Maximum atomic spin moment, volume per atom and formation energy for crystals that contain fluorine

The following 9 crystals that contain fluorine are listed with their maximum atomic spin moment, volume per atom and formation energy, as calculated in VASP with PBE+U. Mean atomic mass is fixed by the formula and is not a calculated quantity.

```
crystal,structure,max. spin moment of an atom (μB),volume per atom (Å³),formation energy (eV/atom),mean atomic mass (u)
Ni2Cu3AgF12,Cmmm,1.83,12.42,-1.915,35.77
BaScNiF7,C2/c,1.84,14.36,-3.638,37.40
K2AlNiF7,Imma,1.85,13.97,-3.217,26.99
K2NaVF6,R-3m,1.89,15.31,-3.194,26.61
Co2BO3F,Pnma,2.76,10.29,-2.093,27.95
RbCdCoF5,Imma,2.78,17.83,-2.477,43.98
Sr2MnOF6,Cc,2.99,13.64,-3.428,36.02
Li2MnF6,P-3m1,3.00,10.75,-2.856,20.31
Na2InFeF7,Imma,3.77,14.61,-2.854,31.78
```

Maximum atomic spin moment: maximum 3.77 μB (Na2InFeF7), minimum 1.83 μB (Ni2Cu3AgF12). No clear connection between maximum atomic spin moment and mean atomic mass is apparent here.

Calculations of this kind do not determine which crystals can be made. Some of those listed exist only on paper.